**Crystals that contain cadmium, calculated band gap and formation energy**

The table below lists the band gap and formation energy of 16 crystals that contain cadmium, calculated with r2SCAN in GPAW 26.7.0. The mean atomic mass column was taken from the formula, not from the calculations.

```
crystal              band gap (eV)  formation energy (eV/atom)  mean atomic mass (u)
Mg2ZnCd5O8 (Pm)              0.623                      −1.606                  50.3
CaCdPF (P4/nmm)              1.610                      −1.935                  50.6
CdRuP2 (R3m)                 0.000                      −0.015                  68.9
Cd2GeSnAsP3 (Pc)             0.000                      −0.125                  73.0
CdCo2Ge (Heusler)            0.000                       0.281                  75.7
Cd2Cu4Si2TeSe7 (Cm)          0.000                      −0.336                  76.0
Cd2SiGeAs4 (I-4)             0.567                      −0.182                  78.2
Ga2CdSe4 (I-4)               1.950                      −0.752                  81.1
Cd2SeS (Pmmn)                0.230                      −0.688                  84.0
ScCd2Ru (Heusler)            0.000                      −0.038                  92.7
Ga2CdPbAs4 (I-42m)           0.000                      −0.241                  94.8
Cd3As2 (Pn-3m)               0.000                      −0.001                  97.4
CdHgSeS (Ima2)               0.346                      −0.521                 106.0
Cd4HgTeSe4 (Cm)              0.514                      −0.615                 109.4
CdPbSe2 (I4/mcm)             0.274                      −0.570                 119.4
Cd2Pb6Se5S3 (Pm)             0.846                      −0.659                 122.4
```

Crystals with a larger band gap generally had a lower formation energy. Against the tendency, Cd2SiGeAs4 shows a larger band gap than Cd2SeS (0.567 eV vs. 0.230 eV), while its formation energy is higher (−0.182 eV/atom vs. −0.688 eV/atom).